# The maximum gap near the Fermi level and maximum atomic spin moment of point defects in crystals that contain tin

I ran HSE06 calculations in the unnamed code for 8 point defects in crystals that contain tin, and the table gives the maximum gap near the Fermi level and maximum atomic spin moment that came out of them. Before these calculations, I relaxed the crystal structures with PBEsol.

```
crystal,crystal structure,defect,max. gap near the Fermi level (eV),max. spin moment of an atom (μB)
FeAg2SnS4,Fmm2,"Al-doped, cell of 32 atoms",1.0,3.8
MgZnSn2O6,R3,"Sn vacancy (site 1 of 2), cell of 39 atoms",1.8,0.6
Mg2GeSnO6,R3,"Sn vacancy, cell of 39 atoms",2.3,0.6
Si2Ge3SnN8,Pm,"Al-doped, cell of 28 atoms",2.6,0.3
SiGeSn2O8,P2,"Al-doped, cell of 48 atoms",3.5,0.2
SiSnSe2S2,C2,25% Cl,0.9,0.2
SrSnS3,Pnma,"Bi-doped, cell of 40 atoms",0.8,0.1
Ti2SnO6,C2,"H interstitial, cell of 37 atoms",2.9,0.1
```

The maximum gap near the Fermi level ranges from 0.8 eV for Bi-doped SrSnS3 to 3.5 eV for Al-doped SiGeSn2O8. As far as this table goes, the maximum atomic spin moment does not follow the maximum gap near the Fermi level in any recognisable way. Averaged over the 3 crystals that contain sulfur, the maximum gap near the Fermi level is 0.9 eV, compared with 2.6 eV for the remaining crystals.